Using GPAW and PBE, I worked out the band gap and effective electron mass of 6 crystals that contain gallium. The results are gathered in the table.

```
crystal            band gap (eV)  electron mass (mₑ)
LiGaTe2 (I-42d)             1.63               0.237
GaPO4 (P3_121)              4.36               1.056
Sc2GaInO6 (P-3m1)           2.03               0.292
GaIn2BiSe6 (R3)             0.69               0.238
Al2GaAsP2 (Cm)              1.62               0.247
AlGa3AsP3 (Cm)              1.33               0.099
```

Of all the crystals in the table, GaPO4 has the largest effective electron mass, 1.056 mₑ. The smallest effective electron mass, 0.099 mₑ, belongs to AlGa3AsP3. Crystals with a larger band gap mostly turn out to have a larger effective electron mass as well. The tendency does not hold for LiGaTe2 compared with GaIn2BiSe6. Although the band gap of LiGaTe2 is larger (1.63 eV against 0.69 eV), its effective electron mass, 0.237 mₑ, is smaller than the 0.238 mₑ of GaIn2BiSe6.